Point defects in crystals that contain zinc: calculated outward shift of the neighbours and maximum shift of a host atom

The following table gives the outward shift of the neighbours and maximum shift of a host atom for 7 point defects in crystals that contain zinc. These values come from PET-OMat-S calculations carried out in UPET.

| crystal | crystal structure | defect | mean outward shift of neighbours (Å) | max. shift of a host atom (Å) |
|---|---|---|---|---|
| MnZnF4 | Cmmm | F vacancy (next to 2 Mn and 1 Zn), cell of 23 atoms | -0.282 | 0.716 |
| ZnS | wurtzite | S vacancy, cell of 35 atoms | -0.204 | 0.627 |
| Zn2Al3GaO8 | Cm | Al-on-Zn antisite (site 2 of 2), cell of 28 atoms | -0.177 | 0.262 |
| Zn3HgS4 | P-4m2 | S-on-Hg antisite, +1.2% biaxial strain in the (001) plane, cell of 32 atoms | -0.048 | 0.618 |
| ZnCu2GeTe4 | I-4 | Ge-on-Zn antisite, +0.8% biaxial strain in the (001) plane, cell of 40 atoms | 0.101 | 0.113 |
| Ca3Zn2Cu2P4 | P-3m1 | Ca-on-Zn antisite, cell of 44 atoms | 0.154 | 0.176 |
| MgZnO2 | P4/mmm | Zn vacancy, +3% biaxial strain in the (001) plane, cell of 31 atoms | 0.166 | 0.188 |

Of the crystals in the table, the Zn vacancy in MgZnO2 has the largest outward shift of the neighbours (0.166 Å) and the F vacancy in MnZnF4 the smallest outward shift of the neighbours (-0.282 Å). The maximum shift of a host atom mostly decreases as the outward shift of the neighbours increases. The trend does not hold for the Zn vacancy in MgZnO2 and the Ge-on-Zn antisite in ZnCu2GeTe4. Although the outward shift of the neighbours of the Zn vacancy in MgZnO2 is larger (0.166 Å compared with 0.101 Å), its maximum shift of a host atom is larger, at 0.188 Å against 0.113 Å.